**Elastic constant C11 and elastic constant C13 for crystals of space group I4/mcm**

Calculated values of elastic constant C11 and elastic constant C13 are given below for 10 crystals of space group I4/mcm. All calculations used SevenNet-0 and were run in SevenNet.

| crystal | C11 (GPa) | C13 (GPa) |
|---|---|---|
| Ir3Ge | 367 | 244 |
| CoMo2 | 309 | 187 |
| V2Co | 231 | 176 |
| PdSi2 | 178 | 67 |
| Hf2Co | 147 | 104 |
| Cd2Pd | 69 | 49 |
| SrS2 | 66 | 25 |
| KBa4P3O | 55 | 16 |
| KBa4Bi3O | 42 | 15 |
| Na2Zn | 26 | 15 |

Crystals whose elastic constant C13 is higher mostly show a higher elastic constant C11 as well. Compare Hf2Co with PdSi2: elastic constant C13 104 GPa against 67 GPa, elastic constant C11 147 GPa against 178 GPa. Here the higher elastic constant C13 comes with a lower elastic constant C11, contrary to the tendency. Splitting the table, the 3 crystals that contain cobalt give a mean elastic constant C13 of 156 GPa and the others 62 GPa.